The table below lists the maximum atomic spin moment and outward shift of the neighbours of 9 oxygen vacancies. All values were calculated with r2SCAN+rVV10 in the unnamed code.

| crystal | crystal structure | defect | max. spin moment of an atom (μB) | mean outward shift of neighbours (Å) |
|---|---|---|---|---|
| MgMnTeO6 | P312 | O vacancy, cell of 26 atoms | 2.8 | 0.05 |
| Mg6NiO8 | Fm-3m | O vacancy (6-fold site), cell of 59 atoms | 0.5 | 0.15 |
| Mg2VO3 | Immm | O vacancy (site 2 of 2), cell of 47 atoms | 2.3 | -0.02 |
| CoMoTeO6 | – | O vacancy (1-fold site), sheet, cell of 35 atoms | 2.6 | -0.02 |
| NbVO5 | Cm | O vacancy (next to 1 Nb and 2 V), cell of 27 atoms | 0.7 | -0.02 |
| ZrTi3O8 | P2/m | O vacancy (site 2 of 4), cell of 47 atoms | 0.3 | 0.28 |
| MnO | R-3m | O vacancy, cell of 27 atoms | 4.2 | -0.07 |
| MoO3 | P2_1/m | O vacancy (site 2 of 3), cell of 31 atoms | 0.0 | -0.01 |
| Mn2O3 | Ia-3 | O vacancy, cell of 39 atoms | 3.7 | -0.04 |

The largest outward shift of the neighbours in the table was found for the O vacancy in ZrTi3O8 (0.28 Å), the smallest for the O vacancy in MnO (-0.07 Å). A tendency was apparent for the outward shift of the neighbours to be smaller in crystals whose maximum atomic spin moment was larger. This did not hold for the O vacancy in MgMnTeO6 and the O vacancy in NbVO5. The maximum atomic spin moment of the O vacancy in MgMnTeO6, 2.8 μB, exceeded that of the O vacancy in NbVO5, 0.7 μB, but the outward shift of the neighbours of the O vacancy in MgMnTeO6 was larger, at 0.05 Å against -0.02 Å.